## Shear modulus, volume per atom, band gap and bulk modulus for crystals of space group Pm that contain nitrogen

For 14 crystals of space group Pm that contain nitrogen, the shear modulus, volume per atom, band gap and bulk modulus below were calculated with PBE using the unnamed code.

```
crystal     shear modulus (GPa)  volume per atom (Å³)  band gap (eV)  bulk modulus (GPa)
Ta2NbCN2                 162.13                  11.8           0.00              282.10
ScAl2InN4                 73.55                  12.7           2.12              154.52
AlGa2As2N                 45.70                  18.8           0.00               79.88
V3Bi3N8                   22.41                  16.8           0.34               43.95
Ge5SnN8                   64.59                  13.4           1.29              142.97
ZnAl6SiN8                117.66                  10.6           3.37              191.69
AlGaIn2N4                 75.88                  13.4           0.81              149.33
HfGe5N8                   53.91                  13.5           1.53              152.13
Ga3AlN4                  107.67                  11.5           2.21              177.98
SiGe3Sn2N8                57.12                  13.6           1.22              119.74
Si5GeN8                  111.07                  11.0           3.90              223.04
Si4GePbN8                 72.20                  12.1           1.43              154.57
Si2Ge3SnN8                66.38                  12.7           1.96              175.18
YAlGa2N4                  61.74                  13.0           1.64              148.26
```

Crystals that contain silicon (5 in the table) average 2.38 eV in band gap, the remaining ones 1.10 eV. Crystals with a larger volume per atom mostly have a smaller band gap. Against this, HfGe5N8 has a larger volume per atom than Ta2NbCN2 (13.5 Å³ against 11.8 Å³) but a larger band gap (1.53 eV against 0.00 eV).